# Data brief: formation energy and mean nearest-neighbour distance of crystals that contain lanthanum

The formation energy and mean nearest-neighbour distance of 7 crystals that contain lanthanum were computed at the PET-OMat-S level with UPET 0.3.1. The table below gives the results. Unlike the other columns, the mean atomic mass came from the formula rather than from the calculations.

```json
[
  {"crystal": "La2In8Rh (P4/mmm)", "formation energy (eV/atom)": -0.4889, "mean atomic mass (u)": 118.1, "mean nearest-neighbour distance (Å)": 3.1031},
  {"crystal": "LaPd2Sb2 (P4/nmm)", "formation energy (eV/atom)": -0.8879, "mean atomic mass (u)": 119.1, "mean nearest-neighbour distance (Å)": 2.8220},
  {"crystal": "LaYGe4 (P6/mmm)", "formation energy (eV/atom)": -0.5844, "mean atomic mass (u)": 86.4, "mean nearest-neighbour distance (Å)": 2.8016},
  {"crystal": "LaScH6 (R-3m)", "formation energy (eV/atom)": -0.4799, "mean atomic mass (u)": 23.7, "mean nearest-neighbour distance (Å)": 2.1351},
  {"crystal": "LiLaW2Se8 (I-4)", "formation energy (eV/atom)": -0.5981, "mean atomic mass (u)": 95.4, "mean nearest-neighbour distance (Å)": 2.4643},
  {"crystal": "LaAlGe (I4_1md)", "formation energy (eV/atom)": -0.7140, "mean atomic mass (u)": 79.5, "mean nearest-neighbour distance (Å)": 2.7596},
  {"crystal": "LaNi2Sn2 (I4/mmm)", "formation energy (eV/atom)": -0.5150, "mean atomic mass (u)": 98.7, "mean nearest-neighbour distance (Å)": 2.7150}
]
```

The mean nearest-neighbour distance mostly rose with the mean atomic mass across the table. LiLaW2Se8 (mean atomic mass 95.4 u, mean nearest-neighbour distance 2.4643 Å) and LaAlGe (mean atomic mass 79.5 u, mean nearest-neighbour distance 2.7596 Å) did not fit: the crystal with the higher mean atomic mass had the smaller mean nearest-neighbour distance. A further departure was recorded for LaNi2Sn2 relative to LaYGe4. Its mean atomic mass was higher (98.7 u against 86.4 u), and its mean nearest-neighbour distance was nevertheless smaller (2.7150 Å against 2.8016 Å). The mean nearest-neighbour distance was largest for La2In8Rh, with 3.1031 Å, and smallest for LaScH6, with 2.1351 Å.